Calculated values of minimum optical phonon frequency and band gap are given for 7 crystals that contain selenium. The calculations used PBEsol in ABINIT.

<table>
<tr><th>crystal</th><th>min. optical phonon at Γ (cm⁻¹)</th><th>band gap (eV)</th></tr>
<tr><td>HfSe2 (P4_2/nmc)</td><td>-40.2</td><td>0.00</td></tr>
<tr><td>Zn2Cd2SeS3 (P3m1)</td><td>29.5</td><td>0.72</td></tr>
<tr><td>TiPbSeO2 (P4mm)</td><td>93.0</td><td>0.99</td></tr>
<tr><td>Li2Se (antifluorite)</td><td>285.3</td><td>2.80</td></tr>
<tr><td>Mg2SeS (P-4m2)</td><td>100.1</td><td>2.70</td></tr>
<tr><td>Zn3HgSeS3 (P3m1)</td><td>28.3</td><td>0.78</td></tr>
<tr><td>Pt3Se4S2 (C2/m)</td><td>97.4</td><td>0.00</td></tr>
</table>

As a tendency, a higher minimum optical phonon frequency goes with a larger band gap. Pt3Se4S2 and Zn3HgSeS3 run against this: Pt3Se4S2 has the higher minimum optical phonon frequency (97.4 cm⁻¹ against 28.3 cm⁻¹), yet its band gap is smaller, 0.00 eV against 0.78 eV.

Negative entries in the phonon table denote imaginary frequencies, which indicate that the structure is not stable in this form. These results say nothing about whether every crystal listed can be made, and some of them exist only on paper.